We calculated the density and volume per atom of 18 crystals of space group Cmm2 with SevenNet-l3i5 in SevenNet. The results are collected in the table. Mean atomic masses are obtained from the chemical formula, not from the calculations.

| crystal | density (g/cm³) | mean atomic mass (u) | volume per atom (Å³) |
|---|---|---|---|
| BaZrAg2Te4 | 5.53 | 119.3 | 35.87 |
| SrZrAg2Te4 | 5.63 | 113.1 | 33.36 |
| CaZrAg2Te4 | 6.11 | 107.2 | 29.13 |
| Ta2NbWMo2 | 13.50 | 138.4 | 17.02 |
| Nb2WMo3 | 10.95 | 109.6 | 16.61 |
| Ba2SrZr3O9 | 5.67 | 52.0 | 15.22 |
| Ta2MoO8 | 6.19 | 53.3 | 14.28 |
| TaWMo2Si8 | 7.77 | 65.1 | 13.92 |
| HfCo5NiGe6 | 9.31 | 74.4 | 13.28 |
| Hf2TaWO8 | 9.30 | 70.8 | 12.65 |
| Hf2TiNbO8 | 7.12 | 52.1 | 12.16 |
| HfTiNb2O8 | 6.20 | 45.0 | 12.06 |
| HfTiTa2O8 | 8.25 | 59.7 | 12.02 |
| NbIrRu2O8 | 7.60 | 51.3 | 11.20 |
| HfSi2SnO8 | 6.51 | 40.1 | 10.24 |
| MnFe2PdB2 | 8.14 | 49.1 | 10.02 |
| MnFe2PtB2 | 10.69 | 63.9 | 9.92 |
| Zr2Hf2H7O | 8.03 | 46.9 | 9.69 |

In this set, Zr2Hf2H7O has the smallest volume per atom, 9.69 Å³, and BaZrAg2Te4 the largest, 35.87 Å³. As a tendency, the mean atomic mass is higher for the crystals with a larger volume per atom. HfTiNb2O8 and MnFe2PtB2 run against this tendency. The volume per atom is 12.06 Å³ for HfTiNb2O8 and 9.92 Å³ for MnFe2PtB2, but the mean atomic mass of HfTiNb2O8, 45.0 u, is lower than that of MnFe2PtB2, 63.9 u.